Density of states near the Fermi level, formation energy and Fermi velocity of crystals of the CdI2 type

This table holds density of states near the Fermi level, formation energy and Fermi velocity for 11 crystals of the CdI2 type. The values come from PBE calculations run in CP2K 2026.2. The column for mean atomic mass is taken from the formula, not from the calculations.

| crystal | DOS within 0.2 eV of the Fermi level (states/eV per atom) | mean atomic mass (u) | formation energy (eV/atom) | mean Fermi velocity (×10⁵ m/s) |
|---|---|---|---|---|
| TiNb2 | 1.5 | 78 | 0.0002 | 2.72 |
| TaMo2 | 0.5 | 124 | −0.1175 | 7.08 |
| PtAs2 | 0.5 | 115 | −0.1639 | 9.99 |
| BaSi2 | 0.3 | 64 | −0.3043 | 5.71 |
| CaSi2 | 0.2 | 32 | −0.3430 | 6.44 |
| Al2Ni | 0.4 | 38 | −0.3077 | 5.75 |
| NiSi2 | 0.3 | 38 | −0.0984 | 9.28 |
| RhRu2 | 1.1 | 102 | 0.0517 | 5.24 |
| Al2Ru | 0.6 | 52 | −0.2908 | 5.00 |
| TiW2 | 1.1 | 139 | −0.0546 | 3.64 |
| CoGe2 | 0.6 | 68 | 0.0979 | 4.18 |

There is a tendency for the Fermi velocity to be lower in crystals whose density of states near the Fermi level is higher. TaMo2 and BaSi2 go against this. The density of states near the Fermi level is 0.5 states/eV per atom for TaMo2 and 0.3 states/eV per atom for BaSi2, while the Fermi velocity is 7.08 ×10⁵ m/s for TaMo2 and 5.71 ×10⁵ m/s for BaSi2, so TaMo2 has the higher Fermi velocity despite its higher density of states near the Fermi level. The Fermi velocity ranges from 2.72 ×10⁵ m/s for TiNb2 up to 9.99 ×10⁵ m/s for PtAs2.